**Films that contain germanium and their density of states near the Fermi level and work function**

Below are the density of states near the Fermi level and work function of 12 films that contain germanium. All values come from PBE calculations run in Quantum ESPRESSO 7.5. The crystal structures used here had been relaxed beforehand with PBEsol.

| crystal | crystal structure | film | DOS within 0.2 eV of the Fermi level (states/eV per atom) | work function (eV) |
|---|---|---|---|---|
| MoGe2(001) | Pnma | 17.1 Å | 0.31 | 3.926 |
| AuGe2(311) | fluorite | 9.3 Å | 0.33 | 4.432 |
| NiPdSiGe(100) | Pmn2_1 | 6.9 Å | 0.42 | 4.555 |
| PdPtSiGe(010) | P2_1/m | 7.2 Å | 0.43 | 4.672 |
| NiGe(100) | Pnma | 10.6 Å | 0.44 | 4.634 |
| Ni2SiGe(010) | P2_1/m | 5.1 Å | 0.46 | 4.566 |
| MnAlGe(001) | – | 12 Å, Al at the surface | 0.49 | 4.594 |
| Pt2W5Si5Ge3(001) | – | 12 Å, Pt at the surface | 0.57 | 4.998 |
| WSiGe(110) | I4mm | 11.5 Å | 0.61 | 4.314 |
| TiSiGe(100) | Fdd2 | 6.1 Å | 0.75 | 4.000 |
| Ru2SiGe(100) | Pmn2_1 | 8.9 Å | 0.82 | 4.507 |
| ZnCo2Ge(110) | Heusler | 6.0 Å | 0.93 | 4.804 |

For density of states near the Fermi level, the range runs from 0.31 states/eV per atom for MoGe2(001) up to 0.93 states/eV per atom for ZnCo2Ge(110). In this table, density of states near the Fermi level and work function show no clear relation to each other.